### Crystals that contain tungsten, calculated volume per atom, density and formation energy

Calculated values of volume per atom, density and formation energy are given below for 10 crystals that contain tungsten. All calculations used MS-B86bl and were run in VASP.

| crystal | volume per atom (Å³) | density (g/cm³) | formation energy (eV/atom) |
|---|---|---|---|
| WMo (Fd-3m) | 15.70 | 14.79 | -0.0100 |
| Al4W5 (P-3m1) | 15.34 | 12.36 | 0.1619 |
| Nb4W5 (P-3m1) | 16.55 | 14.39 | -0.0712 |
| Ti4W5 (P-3m1) | 15.92 | 12.87 | 0.0256 |
| NbW2Si6 (C222) | 13.72 | 8.46 | -0.3396 |
| Ta4W5 (P-3m1) | 16.50 | 18.38 | -0.1131 |
| W5Mo4 (P-3m1) | 15.68 | 15.33 | -0.0121 |
| VW (Fd-3m) | 14.55 | 13.39 | -0.1079 |
| TaW2Mo3 (P4/mmm) | 15.94 | 14.52 | -0.1016 |
| TaW (Fd-3m) | 16.58 | 18.27 | -0.0724 |

A higher density tends to go with a larger volume per atom, although not in every case. Compare W5Mo4 with Nb4W5: density 15.33 g/cm³ against 14.39 g/cm³, volume per atom 15.68 Å³ against 16.55 Å³. Here the higher density comes with a smaller volume per atom, contrary to the tendency. Mean atomic mass in u, divided by volume per atom in Å³ and multiplied by 1.6605, gives the density in g/cm³. For the 3 entries that contain tantalum, the mean volume per atom is 16.34 Å³. The remaining entries have a mean of 15.35 Å³. The largest volume per atom belongs to TaW (16.58 Å³) and the smallest to NbW2Si6 (13.72 Å³).